Computed values of effective hole mass and band gap in crystals of space group R-3m that contain chlorine

Quantum ESPRESSO was used with PBE to calculate effective hole mass and band gap. The calculations cover 6 crystals of space group R-3m that contain chlorine. The table below gives the results. The chemical formula alone gives the mean atomic mass. It is listed for reference, not as a calculated result.

```
crystal   hole mass (mₑ)  mean atomic mass (u)  band gap (eV)
Na2HCl             2.077                    21            4.0
Li4BrCl3           0.889                    27            5.1
K2HCl              4.980                    29            3.7
Li4AgCl5           2.864                    31            3.2
CsK3Cl4            1.857                    49            4.9
CsNaCl2            1.417                    57            4.6
```

Sorting by band gap gives a rough picture of the effective hole mass. Crystals with a larger band gap mostly have a smaller effective hole mass. Compare K2HCl with Li4AgCl5. The band gap is 3.7 eV for K2HCl and 3.2 eV for Li4AgCl5, so it is larger for K2HCl. The effective hole mass is 4.980 mₑ for K2HCl and 2.864 mₑ for Li4AgCl5, which is larger for K2HCl. PBE usually gives band gaps that are smaller than measured ones.